### Crystals that contain iodine: formation energy, density and mean nearest-neighbour distance

We calculated the formation energy, density and mean nearest-neighbour distance of 9 crystals that contain iodine with PET-OMat-S. The calculations used UPET. The table gives the results.

```
crystal           structure  formation energy (eV/atom)  density (g/cm³)  mean nearest-neighbour distance (Å)
Cs3SbAsI9              P3m1                      -0.996              4.3                                 3.19
NaLaPI               P4/mmm                      -1.238              4.4                                 3.03
CsGeI3               P4/mbm                      -0.948              4.5                                 3.22
CsRbICl                P4mm                      -1.842              3.1                                 3.45
CaBiI                  Fmmm                      -0.857              6.0                                 3.13
CsGeI3     cubic perovskite                      -0.947              4.5                                 3.26
TlGeI3     cubic perovskite                      -0.508              5.3                                 3.21
La2Al2I            P6_3/mmc                      -0.847              5.1                                 3.00
Cu2HgI4               P-42m                      -0.338              5.7                                 2.67
```

A trend links the two properties. When the formation energy is higher, the density is usually higher as well. Compare TlGeI3 with CaBiI. The formation energy of TlGeI3 is higher, at -0.508 eV/atom against -0.857 eV/atom. But its density is lower, at 5.3 g/cm³ against 6.0 g/cm³. The 4 crystals that contain caesium have a mean density of 4.1 g/cm³. The others have a mean of 5.3 g/cm³. For density, CaBiI stands at the top with 6.0 g/cm³. CsRbICl stands at the bottom with 3.1 g/cm³.